**Products of resistivity and mean free path in crystals that contain palladium**

I ran PBEsol calculations in the unnamed plane-wave code for 12 crystals that contain palladium, and the table collects the resulting products of resistivity and mean free path. Unlike the other values, the mean atomic mass comes straight from the chemical formula.

| crystal | structure | mean atomic mass (u) | resistivity × mean free path (×10⁻¹⁶ Ω m²) |
|---|---|---|---|
| InAu2PdSb | P3m1 | 147 | 12.6 |
| InAuPdSb | P3m1 | 135 | 13.3 |
| AuPd2SnSb | P3m1 | 130 | 12.8 |
| Ag2AuPd | P-6m2 | 130 | 9.6 |
| AgPd2Sn | P-6m2 | 110 | 12.5 |
| AgPd | P4/mmm | 107 | 9.2 |
| SrPd5 | P6/mmm | 103 | 9.8 |
| InCuPd2 | I4/mmm | 98 | 10.9 |
| PdRuGe | half-Heusler | 93 | 7.4 |
| Pd3Si2 | P-3m1 | 75 | 8.1 |
| VPdSi | P4/nmm | 62 | 10.1 |
| LiPd | CsCl type | 57 | 8.9 |

The product of resistivity and mean free path and the mean atomic mass largely move in step: the larger the one, the higher the other, as a rule. The tendency does not hold for InCuPd2 compared with Ag2AuPd. Although the product of resistivity and mean free path of InCuPd2 is larger (10.9 ×10⁻¹⁶ Ω m² against 9.6 ×10⁻¹⁶ Ω m²), its mean atomic mass, 98 u, is lower than the 130 u of Ag2AuPd. Likewise, VPdSi has a larger product of resistivity and mean free path than AgPd (10.1 ×10⁻¹⁶ Ω m² and 9.2 ×10⁻¹⁶ Ω m²), while the mean atomic mass of VPdSi, 62 u, is lower than the 107 u of AgPd. The product of resistivity and mean free path barely separates InAu2PdSb (12.6 ×10⁻¹⁶ Ω m²) from AgPd2Sn (12.5 ×10⁻¹⁶ Ω m²). The mean atomic mass does, at 147 u against 110 u.